Calculations with r2SCAN in the unnamed code yielded the change in volume per atom, distance to the site's neighbours, density of states near the Fermi level and substitution energy of 13 boron-doped crystals that contain nitrogen, which are listed below.

| crystal | crystal structure | defect | change in volume (%) | mean distance to neighbours (Å) | DOS within 0.4 eV of the Fermi level (states/eV per atom) | substitution energy (eV) |
|---|---|---|---|---|---|---|
| Ti2N | I4_1/amd | B-doped, cell of 30 atoms | 1.46 | 2.124 | 0.48 | 3.528 |
| Zr2HfTi2N5 | Cm | B-doped, cell of 30 atoms | 1.20 | 2.261 | 0.36 | 2.629 |
| Ta6C2N | P312 | B-doped, cell of 27 atoms | 0.69 | 2.205 | 0.32 | 0.764 |
| Ti4C3N | R-3m | B-doped, cell of 32 atoms | 1.06 | 2.188 | 0.17 | 2.927 |
| ZrHfTiN3 | Imm2 | B-doped, cell of 30 atoms | 1.25 | 2.236 | 0.36 | 2.229 |
| WN | WC type | B-doped, cell of 36 atoms | 0.44 | 2.197 | 0.47 | -1.511 |
| NbMo2CN2 | P3m1 | B-doped, cell of 24 atoms | 0.68 | 2.229 | 0.25 | 0.143 |
| Hf5C2N3 | R-3m | B-doped, cell of 30 atoms | 0.81 | 2.310 | 0.22 | 1.142 |
| HfNb3C2N2 | P-6m2 | B-doped, cell of 32 atoms | 1.00 | 2.266 | 0.35 | 2.530 |
| Hf2CN | C2/m | B-doped, cell of 32 atoms | 0.70 | 2.306 | 0.21 | 0.941 |
| TaNbN2 | P-6 | B-doped, cell of 36 atoms | 0.85 | 2.174 | 0.12 | 2.799 |
| ZrHf3Nb4N8 | P-6m2 | B-doped, cell of 32 atoms | 0.98 | 2.248 | 0.36 | 2.068 |
| Nb5C2N3 | P-6m2 | B-doped, cell of 40 atoms | 0.58 | 2.267 | 0.44 | 1.461 |

The change in volume per atom tends to be larger where the substitution energy is higher, although the trend is not strict. An exception is B-doped TaNbN2: its substitution energy (2.799 eV) is higher than that of B-doped ZrHfTiN3 (2.229 eV), yet its change in volume per atom (0.85 %) is smaller than that of B-doped ZrHfTiN3 (1.25 %). The defects considered are in the neutral charge state. Their energies are given for atoms exchanged with the pure elements.